For 8 crystals that contain silver, the density of states near the Fermi level and Fermi velocity were calculated with PBE, using FLEUR MaX-R8.1, and the results are collected in the following table. Before the present calculations, all structures were relaxed with r2SCAN.

| crystal | DOS within 0.2 eV of the Fermi level (states/eV per atom) | mean Fermi velocity (×10⁵ m/s) |
|---|---|---|
| InAgAu (half-Heusler) | 0.400 | 10.944 |
| AgMo (Pmma) | 0.828 | 3.827 |
| Ag2AuSn (P-6m2) | 0.293 | 11.471 |
| AgW (Pmma) | 0.717 | 4.325 |
| LiAg (Cmcm) | 0.277 | 9.521 |
| GaAgRe2 (P4/mmm) | 0.874 | 4.373 |
| Ag3Sb (Pmm2) | 0.297 | 9.203 |
| InCuAg (I4mm) | 0.254 | 11.809 |

The Fermi velocity and the density of states near the Fermi level tend to move in opposite directions: where the Fermi velocity is higher, the density of states near the Fermi level is usually lower. An exception is InAgAu. Its Fermi velocity of 10.944 ×10⁵ m/s exceeds the 9.521 ×10⁵ m/s of LiAg, but its density of states near the Fermi level, 0.400 states/eV per atom, is higher than that of LiAg, 0.277 states/eV per atom. The highest density of states near the Fermi level is found for GaAgRe2 and the lowest for InCuAg.